Table of Debye temperature, longitudinal speed of sound, elastic constant C33 and bulk modulus for crystals that contain nitrogen

We calculated the Debye temperature, longitudinal speed of sound, elastic constant C33 and bulk modulus of 14 crystals that contain nitrogen with MACE-MPA-0, using MACE 0.3.16. The table collects the results.

```
crystal,structure,elastic Debye temperature (K),longitudinal speed of sound (km/s),C33 (GPa),bulk modulus (GPa)
TiVN2,P-3m1,787.2,9.267,487.8,299.3
TiNbN2,P4/mmm,619.5,7.922,578.6,279.6
TaCrN,P4/nmm,470.7,5.931,339.4,267.6
Zr3Hf4N7,R-3m,501.3,6.347,396.7,264.2
ZrHfN2,P4/nmm,510.2,6.478,492.1,263.7
Hf3Si3N8,R-3m,625.2,7.417,507.6,250.2
Zr2TiMo2N5,R-3m,525.7,7.033,328.7,244.6
Ta2VN3,P-6,365.4,5.276,437.2,243.5
TaNb3N4,P3m1,323.2,5.779,313.0,221.9
Hf3Ge3N8,R-3m,520.9,6.441,399.5,210.6
YSc4N5,R-3m,812.4,9.090,404.9,181.3
AlFe3N4,R3m,469.6,5.910,166.4,116.5
AlGaPN,R3m,449.5,6.271,195.0,88.5
Ga8As4P3N,R3m,333.7,5.066,138.9,73.6
```

Crystals with a higher Debye temperature mostly have a higher longitudinal speed of sound too. Compare TaCrN and AlGaPN. The Debye temperature of TaCrN is higher, 470.7 K against 449.5 K, but its longitudinal speed of sound is lower: 5.931 km/s against 6.271 km/s. Split the table: 3 crystals contain tantalum. Their mean Debye temperature is 386.4 K, against 559.6 K for the rest. The Debye temperature ranges from 323.2 K for TaNb3N4 up to 812.4 K for YSc4N5.